Here we give calculated volume per atom, degree of spin polarisation near the Fermi level and maximum atomic spin moment for 12 crystals of space group P4mm that contain copper. All values come from PBEsol runs in GPAW 26.7.0.

```
crystal      volume per atom (Å³)  degree of spin polarisation (%)  max. spin moment of an atom (μB)
Ti2Nb2Cu5Ag                  14.3                              1.3                             0.186
HfTiCu3                      14.4                              1.3                             0.205
Ti2Ta2Cu5Ag                  14.3                              1.9                             0.187
Ti2Cu5AgMo2                  13.8                              2.5                             0.187
TiVCd3Cu3                    15.5                              8.3                             0.286
InFeCuMo                     14.6                             10.4                             2.156
Ti2CoCu                      13.3                             23.5                             0.669
MgFeCuMo                     13.9                             32.8                             2.388
CoCu2Pt                      12.2                             41.3                             1.671
CoNiCu2                      10.9                             52.9                             1.605
AlCoNiCu                     11.5                             54.3                             1.509
CoNiCu3Pt                    11.8                             58.3                             1.697
```

- The largest volume per atom in the table belongs to TiVCd3Cu3 (15.5 Å³), the smallest to CoNiCu2 (10.9 Å³).
- On the whole, entries whose volume per atom is larger show a lower degree of spin polarisation near the Fermi level.
- Despite a volume per atom of 15.5 Å³, larger than the 14.3 Å³ of Ti2Nb2Cu5Ag, TiVCd3Cu3 has a degree of spin polarisation near the Fermi level of 8.3 %, which is higher than the 1.3 % of Ti2Nb2Cu5Ag.
- Mean volume per atom: 11.4 Å³ for the 3 crystals that contain nickel, 14.0 Å³ for the others.
- With almost equal volumes per atom, 13.8 Å³ for Ti2Cu5AgMo2 and 13.9 Å³ for MgFeCuMo, the two still differ clearly in degree of spin polarisation near the Fermi level: 2.5 % against 32.8 %.